Computed electron affinity and band gap in films with (001) faces

All electron affinity and band gap values in the following table come from MS2 calculations in VASP. The table covers 9 films with (001) faces. I took crystal structures that had already been relaxed with r2SCAN.

```
crystal      crystal structure    film  electron affinity (eV)  band gap (eV)
RbCl(001)            rock salt   6.7 Å                    0.88           5.29
CaI2(001)                 Pnnm  13.7 Å                    2.14           4.21
BiPO4(001)                Cmcm  10.8 Å                    3.25           4.10
ZrGeO4(001)             I4_1/a   5.3 Å                    3.49           4.04
HfO2(001)                 Pbca   5.0 Å                    4.00           3.48
Ta2O5(001)                C2/c   8.0 Å                    5.28           3.19
ZnWO4(001)                P2/c  12.3 Å                    4.98           2.87
GeSnO4(001)             I4_1/a   5.4 Å                    6.19           1.79
TaVO5(001)              P2_1/m  12.4 Å                    5.24           0.75
```

On the whole, band gap falls as electron affinity rises in this table, though not in every case. Not every pair fits. The band gap of Ta2O5(001) is larger than that of ZnWO4(001) (3.19 eV against 2.87 eV), although the electron affinity of Ta2O5(001) is larger (5.28 eV against 4.98 eV).